## Crystals of space group I-4 that contain selenium: calculated band gap, lattice parameter c and mean nearest-neighbour distance

The band gap, lattice parameter c and mean nearest-neighbour distance reported here for 7 crystals of space group I-4 that contain selenium are calculated values. I obtained them with LDA, as implemented in GPAW, and list them in the table.

| crystal | band gap (eV) | c (Å) | mean nearest-neighbour distance (Å) |
|---|---|---|---|
| HgAl2Se4 | 1.50 | 10.693 | 2.42 |
| ZnAl2Se4 | 2.22 | 10.735 | 2.39 |
| LiAl2AgSe4 | 2.03 | 10.807 | 2.42 |
| LiGa2AgSe4 | 1.20 | 10.880 | 2.44 |
| Hg2GeSe4 | 0.26 | 11.091 | 2.45 |
| AgAuHgSiSe4 | 0.00 | 11.517 | 2.41 |
| LiIn2AgSe4 | 0.73 | 11.614 | 2.52 |

On the whole, the lattice parameter c falls as the band gap rises: where the band gap is larger, the lattice parameter c is mostly smaller. An exception is ZnAl2Se4: its band gap of 2.22 eV is larger than that of HgAl2Se4 (1.50 eV), but its lattice parameter c is larger, 10.735 Å compared with 10.693 Å. In the series LiAl2AgSe4 10.807 Å, LiGa2AgSe4 10.880 Å, LiIn2AgSe4 11.614 Å, where only one element changes down a group, the lattice parameter c rises at every step.

As is common for LDA, the calculated band gaps are expected to be smaller than measured ones.